Here you find 7 films with (010) faces that contain copper. For each of them, the surface energy and work function were calculated with PBEsol in Quantum ESPRESSO, and the table shows the results.

| crystal | crystal structure | film | surface energy (J/m²) | work function (eV) |
|---|---|---|---|---|
| CoCuSiGe(010) | Pmc2_1 | 11.5 Å | 1.75 | 4.1 |
| Al3Cu(010) | R-3m | 5.6 Å | 1.15 | 4.3 |
| Al2Cu(010) | Cmmm | 17.4 Å | 1.26 | 4.5 |
| NiCu2(010) | Immm | 8.8 Å | 2.16 | 4.9 |
| Cu2SnS3(010) | Cc | 5.7 Å | 0.49 | 5.0 |
| CuSe2(010) | Pnnm | 9.2 Å | 0.25 | 5.1 |
| Cu2GeSe3(010) | Cc | 5.9 Å | 0.37 | 5.3 |

On the whole, the surface energy falls as the work function rises: where the work function is larger, the surface energy is mostly lower. NiCu2(010) and Al3Cu(010) go against this tendency. The work function is 4.9 eV for NiCu2(010) and 4.3 eV for Al3Cu(010), so it is larger for NiCu2(010), but the surface energy of NiCu2(010) is higher: 2.16 J/m² compared with 1.15 J/m². The highest surface energy in the table belongs to NiCu2(010) and the lowest surface energy to CuSe2(010).